This table contains effective electron mass and band gap of 6 crystals that contain germanium. The values come from LDA calculations run in GPAW. Structures used here come from an earlier relaxation with PBEsol. Mean atomic masses are derived from the formulas, not from the calculations.

```
crystal             electron mass (mₑ)  band gap (eV)  mean atomic mass (u)
Cs4HfGeCl12 (R-3m)                 1.0            2.4                    67
Hf2SiGeO8 (I-4)                    1.2            4.4                    49
GeSn3O8 (P2/m)                     0.2            0.8                    46
SiGeSn2O8 (Cmmm)                   0.2            1.2                    39
Si3GeO8 (P2/m)                     0.5            3.8                    24
GeC3O8 (C2)                        0.9            4.1                    20
```

Crystals with a larger effective electron mass tend to have a larger band gap as well. Cs4HfGeCl12 and Si3GeO8 do not follow this tendency. Cs4HfGeCl12 has the larger effective electron mass (1.0 mₑ against 0.5 mₑ), but its band gap is smaller (2.4 eV against 3.8 eV).